We ran PET-OMAD-S calculations in UPET on 18 point defects in crystals that contain tin, and the table shows the resulting defect formation energy, maximum shift of a host atom and outward shift of the neighbours.

```
crystal    crystal structure                                                       defect  defect formation energy (eV)  max. shift of a host atom (Å)  mean outward shift of neighbours (Å)
Si2GeSnC2               P3m1                  Si vacancy (next to 4 Ge), cell of 35 atoms                        -0.432                          0.448                                -0.407
Ge3Sn3N8                Imm2            Ge-on-Sn antisite (4-fold site), cell of 28 atoms                        -0.281                          0.120                                -0.117
SiGe2Sn                 Pmm2  Si-on-Ge antisite (next to 2 Ge and 2 Si), cell of 32 atoms                         0.061                          0.048                                -0.047
In2Ag9Sn                Cmmm                   Ag vacancy (site 2 of 4), cell of 23 atoms                         0.574                          0.109                                -0.033
Nb6InSn                 Pm-3                          Sn-on-In antisite, cell of 32 atoms                        -0.856                          0.008                                -0.007
SnSb               rock salt                          Sb-on-Sn antisite, cell of 32 atoms                         0.063                          0.005                                 0.005
Sn2SeS3                    –      Se-on-S antisite (site 1 of 3), sheet, cell of 36 atoms                         0.158                          0.033                                 0.006
SnS2                   Fd-3m                           Sn-on-S antisite, cell of 24 atoms                         0.577                          0.481                                 0.007
CdSnTeSe                 R3m                          Sn-on-Se antisite, cell of 28 atoms                         1.362                          0.157                                 0.054
HfSnTe2S2               Imma                          Sn-on-Hf antisite, cell of 24 atoms                         2.675                          0.084                                 0.084
Si3GeSn2                  Cm            Sn-on-Si antisite (site 4 of 6), cell of 24 atoms                         0.040                          0.194                                 0.157
Si4Ge5Sn                Imm2            Sn-on-Si antisite (site 1 of 4), cell of 30 atoms                         0.188                          0.199                                 0.175
CdHgSnS4                 I-4                          Sn-on-Hg antisite, cell of 35 atoms                         0.337                          0.183                                 0.182
Ta3SnS6             P6_3/mcm                   Ta vacancy (site 2 of 2), cell of 39 atoms                         4.946                          0.435                                 0.189
Si4SnC5                  R3m            Sn-on-Si antisite (site 3 of 4), cell of 30 atoms                         2.345                          0.259                                 0.205
SiSn3C4                P-43m                          Sn-on-Si antisite, cell of 32 atoms                         1.675                          0.236                                 0.236
Si3SnC4                   Cm                   Si vacancy (site 3 of 3), cell of 31 atoms                         6.871                          0.870                                 0.472
ZrSnTe4                    –  Te vacancy (next to 1 Sn and 2 Zr), sheet, cell of 35 atoms                         0.716                          0.627                                 0.565
```

Sorting the table by outward shift of the neighbours shows the defect formation energy mostly rising with it, so crystals with a larger outward shift of the neighbours usually have a higher defect formation energy. The tendency does not hold for the Sn-on-Si antisite in Si3GeSn2 and the Ag vacancy in In2Ag9Sn. Although the outward shift of the neighbours of the Sn-on-Si antisite in Si3GeSn2 is larger (0.157 Å against -0.033 Å), its defect formation energy is lower than that of the Ag vacancy in In2Ag9Sn (0.040 eV against 0.574 eV). The defects are neutral, and their energies refer to atoms exchanged with the pure elements.